Calculated Poisson's ratio and transverse speed of sound for crystals that contain iridium

Calculations with PBEsol in VASP gave the Poisson's ratio and transverse speed of sound of the 10 crystals that contain iridium listed here.

```
crystal    structure  Poisson's ratio  transverse speed of sound (km/s)
Ga2CoIr       P4/mmm           0.3699                               2.2
Pt3Ir     Cu3Au type           0.3439                               2.2
CuIr         WC type           0.3395                               2.4
Hg2Ir         P4/mmm           0.3200                               1.8
Cu2Ir      CdI2 type           0.3177                               2.6
ScAlIr2       P4/mmm           0.2976                               2.8
PtIrSi2       Pmc2_1           0.2975                               2.8
Al4RhIr3       Im-3m           0.2907                               3.1
TaRh2Ir       P4/mmm           0.2518                               3.3
Hf2Al3Ir        R-3m           0.2464                               3.1
```

The highest transverse speed of sound was found for TaRh2Ir, at 3.3 km/s. The lowest transverse speed of sound belonged to Hg2Ir, at 1.8 km/s. A higher transverse speed of sound generally went together with a lower Poisson's ratio. Ga2CoIr was an exception when compared with Hg2Ir. Its transverse speed of sound was higher, 2.2 km/s against 1.8 km/s, and yet its Poisson's ratio was higher, 0.3699 against 0.3200.